## Lead-doped crystals compared by substitution energy and density of states near the Fermi level

The table lists the substitution energy and density of states near the Fermi level of 13 lead-doped crystals, all calculated with PBEsol in Quantum ESPRESSO 7.5.

| crystal | crystal structure | defect | substitution energy (eV) | DOS within 0.4 eV of the Fermi level (states/eV per atom) |
|---|---|---|---|---|
| MgSc2Ga2 | P4/mbm | Pb-doped, cell of 30 atoms | −0.2 | 0.65 |
| Cr2WP3 | P-6m2 | Pb-doped, cell of 24 atoms | 6.3 | 0.61 |
| PtBi | NiAs type | Pb-doped, cell of 32 atoms | 0.0 | 0.46 |
| TaNbSi2 | Pmm2 | Pb-doped, cell of 32 atoms | 3.4 | 0.46 |
| GaW3 | Pm-3n | Pb-doped, cell of 32 atoms | 3.0 | 0.41 |
| CuAu2Sn3 | P-3m1 | Pb-doped, cell of 36 atoms | 0.4 | 0.33 |
| Sb | R-3m | Pb-doped, cell of 32 atoms | 0.2 | 0.27 |
| AlMoB | Cmcm | Pb-doped, cell of 30 atoms | 3.2 | 0.26 |
| ZrHfCN | R3m | Pb-doped, cell of 28 atoms | 7.5 | 0.25 |
| Al3S4 | Fd-3m | Pb-doped, cell of 28 atoms | 1.7 | 0.21 |
| Zr2Hf2C3N | R-3m | Pb-doped, cell of 32 atoms | 7.6 | 0.20 |
| GaInAsN | P3m1 | Pb-doped, cell of 36 atoms | 1.1 | 0.16 |
| In3Sb2As | P3m1 | Pb-doped, cell of 24 atoms | 0.9 | 0.13 |

Among these crystals, Pb-doped MgSc2Ga2 has the lowest substitution energy, −0.2 eV, and Pb-doped Zr2Hf2C3N the highest, 7.6 eV. Sorting the crystals by substitution energy leaves their density of states near the Fermi level without any recognisable pattern. Averaged over the 3 crystals that contain nitrogen, the substitution energy comes to 5.4 eV. For the remaining crystals the mean is 1.9 eV. The defect energies are for neutral defects, with atoms exchanged with the pure elements.